**Density, minimum direct gap, formation energy and mean nearest-neighbour distance of crystals that contain hafnium**

Calculations with PBEsol in Quantum ESPRESSO 7.5 gave the density, minimum direct gap, formation energy and mean nearest-neighbour distance of 9 crystals that contain hafnium, which are collected in the table.

```
crystal,density (g/cm³),minimum direct gap (eV),formation energy (eV/atom),mean nearest-neighbour distance (Å)
Zr3HfO8 (C2/m),6.35,3.65,-3.507,2.0888
ZrHf2Si3O12 (P1),4.01,4.74,-3.075,1.7108
ZrHfO4 (I-4m2),6.57,4.29,-3.537,2.0607
HfTiSi2O8 (I-4m2),5.54,2.78,-3.091,1.6995
Ba4ZrHfTi2O12 (I4/mmm),6.78,2.39,-3.321,2.1746
HfGa4O8 (C2/m),6.35,2.88,-2.308,1.8964
Hf2SN2 (P6_3/mmc),9.90,1.94,-1.920,2.2413
Hf2GePbO6 (P4/mmm),8.89,1.87,-2.409,2.2063
ZrHfO4 (P4/nbm),8.53,3.88,-3.537,2.0734
```

The highest density in the table is that of Hf2SN2, at 9.90 g/cm³, and the lowest is that of ZrHf2Si3O12, at 4.01 g/cm³. In general, the density is higher where the mean nearest-neighbour distance is larger. An exception is found in Zr3HfO8 and ZrHfO4 (I-4m2): the mean nearest-neighbour distance of Zr3HfO8 is larger (2.0888 Å against 2.0607 Å), but its density of 6.35 g/cm³ is lower than the 6.57 g/cm³ of ZrHfO4 (I-4m2).